### Table of formation energy and density of states near the Fermi level for crystals of space group R3m

Calculations with PBEsol in VASP 6.6.1 gave the formation energy and density of states near the Fermi level of 10 crystals of space group R3m, which are listed in the table. The column of mean atomic mass was derived from the chemical formula alone and was not calculated.

```json
[
  {"crystal": "SiPbSb2", "formation energy (eV/atom)": 0.3374, "DOS within 0.2 eV of the Fermi level (states/eV per atom)": 0.41, "mean atomic mass (u)": 119.70},
  {"crystal": "In5Sb3PN", "formation energy (eV/atom)": 0.1275, "DOS within 0.2 eV of the Fermi level (states/eV per atom)": 0.19, "mean atomic mass (u)": 98.44},
  {"crystal": "Ge9Pb", "formation energy (eV/atom)": 0.0926, "DOS within 0.2 eV of the Fermi level (states/eV per atom)": 0.09, "mean atomic mass (u)": 86.09},
  {"crystal": "CoNi4AgSn2", "formation energy (eV/atom)": 0.0051, "DOS within 0.2 eV of the Fermi level (states/eV per atom)": 0.95, "mean atomic mass (u)": 79.87},
  {"crystal": "InSbSe3", "formation energy (eV/atom)": -0.0430, "DOS within 0.2 eV of the Fermi level (states/eV per atom)": 0.41, "mean atomic mass (u)": 94.70},
  {"crystal": "Hg2PCl", "formation energy (eV/atom)": -0.1323, "DOS within 0.2 eV of the Fermi level (states/eV per atom)": 0.15, "mean atomic mass (u)": 116.90},
  {"crystal": "SnBiSbSe4", "formation energy (eV/atom)": -0.1503, "DOS within 0.2 eV of the Fermi level (states/eV per atom)": 0.31, "mean atomic mass (u)": 109.33},
  {"crystal": "Al2Cu2Rh", "formation energy (eV/atom)": -0.2016, "DOS within 0.2 eV of the Fermi level (states/eV per atom)": 0.46, "mean atomic mass (u)": 56.79},
  {"crystal": "Zr2Hf3C4N", "formation energy (eV/atom)": -1.2195, "DOS within 0.2 eV of the Fermi level (states/eV per atom)": 0.16, "mean atomic mass (u)": 78.00},
  {"crystal": "ZrNbSn2O6", "formation energy (eV/atom)": -2.2641, "DOS within 0.2 eV of the Fermi level (states/eV per atom)": 0.42, "mean atomic mass (u)": 51.75}
]
```

In most pairs of crystals, the one with the higher formation energy also had the higher mean atomic mass. Not every pair followed it. Ge9Pb had a higher formation energy than Hg2PCl (0.0926 eV/atom against −0.1323 eV/atom), but a mean atomic mass of 86.09 u, which was lower than the 116.90 u of Hg2PCl. Another exception was found for CoNi4AgSn2, which had a higher formation energy than SnBiSbSe4 (0.0051 eV/atom and −0.1503 eV/atom) but a mean atomic mass that was lower (79.87 u and 109.33 u).